## Minimum direct gaps in crystals of space group I-4m2 that contain phosphorus

Here we compare minimum direct gaps for 10 crystals of space group I-4m2 that contain phosphorus. The values come from calculations with G0W0@PBEsol, run in VASP. Before these calculations, the crystal structures had been relaxed with another method, PBEsol. The formula fixes the mean atomic mass. It is not an output of the calculations. Whether each crystal can be made is a separate question. Calculations like these leave it open. Some of the crystals exist only on paper.

```
crystal    minimum direct gap (eV)  mean atomic mass (u)
Al2GaAsP2                    2.447                  43.4
AlGa2As2P                    2.060                  57.9
AlGa2SbP2                    1.182                  58.4
Ga3SbP2                      1.140                  65.5
AlGa2P3                      2.424                  43.2
Al2GaP3                      2.568                  36.1
AlIn2As2P                    1.289                  72.9
B3PN2                        2.534                  15.2
AlGa2AsP2                    2.168                  50.5
Al2InP3                      2.476                  43.6
```

As a rule, a higher mean atomic mass goes with a smaller minimum direct gap. Some crystals may not follow it. Take Al2InP3 and AlGa2P3. Al2InP3 has the higher mean atomic mass, 43.6 u against 43.2 u. But its minimum direct gap is larger, 2.476 eV against 2.424 eV. A similar mean atomic mass does not mean a similar minimum direct gap. AlGa2As2P and AlGa2SbP2 show this: 57.9 u and 58.4 u, but 2.060 eV and 1.182 eV.